Calculations with PBEsol in VASP 6.6.1 supply the formation energy and Poisson's ratio of the 7 crystals that contain oxygen shown below.

| crystal | structure | formation energy (eV/atom) | Poisson's ratio |
|---|---|---|---|
| Rb2NbBiO6 | Fm-3m | -1.866 | 0.2139 |
| Na3IO | Pm-3m | -1.340 | 0.2186 |
| Cr3GaO | Pm-3m | -0.460 | 0.2867 |
| MgSb2O6 | P-42_1m | -1.749 | 0.2877 |
| Ba2MnWO6 | Fm-3m | -2.527 | 0.2899 |
| BaCaZr2O6 | Pmm2 | -3.341 | 0.2965 |
| CaSi2O5 | C2/c | -3.006 | 0.3194 |

The values of Poisson's ratio lie between 0.2139, found for Rb2NbBiO6, and 0.3194, found for CaSi2O5. In general, a higher Poisson's ratio is accompanied by a lower formation energy, though the relation is not strict. Compare Cr3GaO and Rb2NbBiO6: the Poisson's ratio is higher for Cr3GaO (0.2867 against 0.2139), whereas the formation energy of Cr3GaO is higher (-0.460 eV/atom against -1.866 eV/atom). This does not follow the tendency. A similar Poisson's ratio, 0.2867 for Cr3GaO and 0.2877 for MgSb2O6, is accompanied here by a distinct difference in formation energy, -0.460 eV/atom as compared with -1.749 eV/atom.